**Calculated mean nearest-neighbour distance, band gap and density for crystals that contain zinc**

SIESTA calculations with vdW-DF-C09 gave the mean nearest-neighbour distance, band gap and density of the 17 crystals that contain zinc set out in the table. The mean atomic mass given in the table is simply taken from the formula of each crystal.

| crystal | structure | mean nearest-neighbour distance (Å) | band gap (eV) | mean atomic mass (u) | density (g/cm³) |
|---|---|---|---|---|---|
| Zn3Ag5 | Amm2 | 2.7516 | 0.0 | 92 | 9.87 |
| Zn7Ag | P-6m2 | 2.6594 | 0.0 | 71 | 8.55 |
| ZnCdO2 | P4/mmm | 2.1062 | 0.0 | 52 | 7.30 |
| Zn3CuO4 | Pm-3m | 2.1171 | 0.0 | 40 | 7.08 |
| Sr2ZnWO6 | P2_1/c | 2.0601 | 3.0 | 52 | 6.95 |
| ZnPtF6 | R-3 | 1.9675 | 2.2 | 47 | 6.57 |
| ZnCd2HgTe4 | Cm | 2.7170 | 0.5 | 125 | 6.42 |
| ZnCdTe2 | Cm | 2.6731 | 1.0 | 108 | 5.83 |
| ZnCd4Te5 | Imm2 | 2.7556 | 0.7 | 115 | 5.74 |
| Zn3Te2Se | I-4m2 | 2.5483 | 1.2 | 88 | 5.62 |
| MgZnCd2Te4 | Cm | 2.7384 | 1.1 | 103 | 5.20 |
| MgZnCd2Se4 | Cm | 2.5441 | 1.1 | 79 | 4.91 |
| Mg2ZnO3 | Pmmm | 2.1176 | 2.4 | 27 | 4.67 |
| ZnSiO3 | R3m | 1.8650 | 0.0 | 28 | 4.64 |
| SrZn2P2 | P-3m1 | 2.5732 | 0.9 | 56 | 4.61 |
| Zn2Ga2S5 | P-3m1 | 2.4411 | 0.0 | 48 | 4.57 |
| MgZnCd2S4 | Cm | 2.4235 | 1.7 | 55 | 3.96 |

Mean atomic mass and mean nearest-neighbour distance broadly go together here: a higher mean atomic mass usually comes with a larger mean nearest-neighbour distance. Compare Sr2ZnWO6 and Mg2ZnO3. Although Sr2ZnWO6 has the higher mean atomic mass (52 u, with 27 u for Mg2ZnO3), its mean nearest-neighbour distance is smaller, at 2.0601 Å against 2.1176 Å. ZnCd2HgTe4 and Zn3Ag5 also break the pattern. Although ZnCd2HgTe4 has a higher mean atomic mass than Zn3Ag5 (125 u and 92 u respectively), its mean nearest-neighbour distance is smaller: 2.7170 Å, compared with 2.7516 Å. The mean nearest-neighbour distance climbs steadily down the group in MgZnCd2S4 2.4235 Å, MgZnCd2Se4 2.5441 Å, MgZnCd2Te4 2.7384 Å, the rest of the formula staying the same. Of the crystals listed, ZnCd4Te5 has the largest mean nearest-neighbour distance, at 2.7556 Å, whilst ZnSiO3 has the smallest, at 1.8650 Å.